### Crystals that contain oxygen compared by maximum atomic spin moment and band gap

We calculate the maximum atomic spin moment and band gap of 8 crystals that contain oxygen. We use HSE06 and run the calculations in VASP. The table below shows the results. r2SCAN provides the relaxed structures. The calculations here start from them. We list the mean atomic mass for comparison. It comes from the formula, not from the calculations.

```json
[
  {"crystal": "MnSeO4 (Cmcm)", "mean atomic mass (u)": 32.98, "max. spin moment of an atom (μB)": 4.60, "band gap (eV)": 2.773},
  {"crystal": "MnH4Cl2O2 (C2/m)", "mean atomic mass (u)": 17.99, "max. spin moment of an atom (μB)": 4.59, "band gap (eV)": 5.051},
  {"crystal": "TaFeO4 (Cmm2)", "mean atomic mass (u)": 50.13, "max. spin moment of an atom (μB)": 4.26, "band gap (eV)": 2.838},
  {"crystal": "NbFeO4 (P2/c)", "mean atomic mass (u)": 35.46, "max. spin moment of an atom (μB)": 4.24, "band gap (eV)": 3.180},
  {"crystal": "CrSbO4 (Cmcm)", "mean atomic mass (u)": 39.63, "max. spin moment of an atom (μB)": 2.88, "band gap (eV)": 2.650},
  {"crystal": "BaCrO3 (cubic perovskite)", "mean atomic mass (u)": 47.46, "max. spin moment of an atom (μB)": 2.25, "band gap (eV)": 0.000},
  {"crystal": "VW3O8 (Cmmm)", "mean atomic mass (u)": 60.87, "max. spin moment of an atom (μB)": 1.86, "band gap (eV)": 0.000},
  {"crystal": "TiNbO4 (I-4m2)", "mean atomic mass (u)": 34.13, "max. spin moment of an atom (μB)": 0.61, "band gap (eV)": 0.000}
]
```

MnSeO4 has the largest maximum atomic spin moment in the table, at 4.60 μB. TiNbO4 has the smallest, at 0.61 μB. The table shows a trend. The maximum atomic spin moment is usually larger in crystals whose band gap is larger. An exception is NbFeO4 against MnSeO4: NbFeO4 has the larger band gap of the two (3.180 eV against 2.773 eV), yet its maximum atomic spin moment of 4.24 μB is smaller than that of MnSeO4 (4.60 μB).